## Computed Young's modulus, elastic constant C11, effective electron mass and elastic constant C12 for crystals of space group P4/mmm

The table lists Young's modulus, elastic constant C11, effective electron mass and elastic constant C12 for 6 crystals of space group P4/mmm. All values were calculated with PBE in SIESTA 5.4.2.

| crystal | Young's modulus (GPa) | C11 (GPa) | electron mass (mₑ) | C12 (GPa) |
|---|---|---|---|---|
| Ba2ZrSnO6 | 227.35 | 271 | 0.28 | 71.19 |
| K5ICl4 | 16.04 | 24 | 0.44 | 11.69 |
| Rb5ICl4 | 14.40 | 21 | 0.42 | 10.15 |
| Cs5ICl4 | 13.54 | 20 | 0.40 | 7.90 |
| LaH2F | 34.59 | 74 | 0.85 | 5.45 |
| ScH2F | 70.54 | 121 | 1.05 | 4.09 |

Most pairs of crystals follow one pattern. The one with the larger effective electron mass has the lower elastic constant C12. One exception is K5ICl4 against Cs5ICl4. K5ICl4 has the larger effective electron mass (0.44 mₑ against 0.40 mₑ), but its elastic constant C12 is higher: 11.69 GPa against 7.90 GPa.

At 1.05 mₑ, the effective electron mass of ScH2F is the largest here. The effective electron mass of Ba2ZrSnO6, 0.28 mₑ, is the smallest. The effective electron mass falls steadily in the series K5ICl4 0.44 mₑ, Rb5ICl4 0.42 mₑ, Cs5ICl4 0.40 mₑ, in which one element moves down its group.